Computed minimum direct gaps for selected crystals that contain germanium

We calculated the minimum direct gaps for 10 crystals that contain germanium with vdW-DF-C09 in SIESTA 5.4.2. The results are given in the table. The calculations started from structures that had been relaxed with rev-vdW-DF2. The column for mean atomic mass did not come from the calculations. It was worked out from the formula.

```
crystal     structure  minimum direct gap (eV)  mean atomic mass (u)
GeSnTeSe       Pmn2_1                    0.551                    99
GeSe              R3m                    0.484                    76
GeH2         P4_32_12                    1.434                    25
Ge2TeSe        Pmc2_1                    0.442                    88
Sc2Ge2Te5       P-3m1                    0.743                    97
GeSnBi4Te8       C2/m                    0.433                   146
MgGeO2           Amm2                    1.500                    32
GeBi2Te4          R3m                    0.362                   143
ScGe2SbSe5       P3m1                    0.722                    79
AlGe2SbSe5       P3m1                    0.629                    77
```

The largest minimum direct gap in the table belonged to MgGeO2, at 1.500 eV, while GeBi2Te4 had the smallest minimum direct gap, at 0.362 eV. The table showed a tendency for the minimum direct gap to be smaller in crystals whose mean atomic mass was higher. This did not hold for Sc2Ge2Te5 and GeSe. Although the mean atomic mass was higher for Sc2Ge2Te5 (97 u) than for GeSe (76 u), the minimum direct gap of Sc2Ge2Te5 (0.743 eV) was larger than that of GeSe (0.484 eV). It should be kept in mind that calculations like these do not show whether all of these crystals can be made. Some exist only on paper.